### Band gaps across a set of crystals that contain tin

We calculated the band gaps of 8 crystals that contain tin with HSE06@PBE, running the calculations in GPAW. The table gathers the results. Before these calculations, the crystal structures had been relaxed with a different method, PBEsol. The mean atomic mass in the table is not a result of the calculations. It follows directly from the chemical formula.

| crystal | structure | mean atomic mass (u) | band gap (eV) |
|---|---|---|---|
| SnS2 | I4/m | 61 | 1.140 |
| CaSnO3 | cubic perovskite | 41 | 3.534 |
| SrSnO2 | P2_1/m | 60 | 2.627 |
| Si3Ge4Sn | I-42m | 62 | 0.970 |
| Si2GeSnO8 | C2 | 31 | 5.282 |
| Si2Sn | P3m1 | 58 | 0.657 |
| Si2Ge3SnN8 | Imm2 | 36 | 3.449 |
| SrSn2O3 | P2_1/m | 62 | 1.898 |

Scanning the band gap column, you will find the largest value for Si2GeSnO8, at 5.282 eV, and the smallest for Si2Sn, at 0.657 eV. There is a tendency here, though not a strict law. A higher mean atomic mass generally goes with a smaller band gap. The trend breaks for SrSn2O3 and Si2Sn: SrSn2O3 has a higher mean atomic mass (62 u, against 58 u for Si2Sn), but the band gap of SrSn2O3 is larger, at 1.898 eV against 0.657 eV. Group the crystals by whether they contain oxygen. The 4 that do have a mean band gap of 3.335 eV, the others one of 1.554 eV.